This page collects calculated density of states near the Fermi level and work function for 10 films that contain hafnium. The calculations used r2SCAN in GPAW 26.7.0. Before these calculations, all structures had been relaxed with PBE.

| crystal | crystal structure | film | DOS within 0.2 eV of the Fermi level (states/eV per atom) | work function (eV) |
|---|---|---|---|---|
| HfCo2Si2(100) | I4/mmm | 9.3 Å | 0.8 | 4.642 |
| HfGa(11-20) | WC type | 9.4 Å | 0.8 | 3.120 |
| HfPtGe2(100) | Pmn2_1 | 7.7 Å | 0.6 | 4.439 |
| Hf4CN3(010) | C2/m | 8.1 Å | 0.5 | 3.367 |
| Hf3NbN4(100) | C2/m | 10.4 Å | 0.5 | 4.233 |
| HfN(001) | rock salt | 4.5 Å | 0.5 | 2.851 |
| HfTi2C3(10-10) | P-3m1 | 10.9 Å | 0.4 | 4.036 |
| HfWO4(100) | Cmmm | 10.2 Å | 0.4 | 4.729 |
| Zr2HfN3(001) | I4/mmm | 20.6 Å | 0.3 | 2.021 |
| HfNbC2(010) | Pmmn | 9.1 Å | 0.2 | 3.657 |

In these crystals, density of states near the Fermi level and work function do not appear to be related in any clear way. The mean density of states near the Fermi level is 0.4 states/eV per atom for the 3 crystals that contain carbon. It is 0.6 states/eV per atom for all other entries.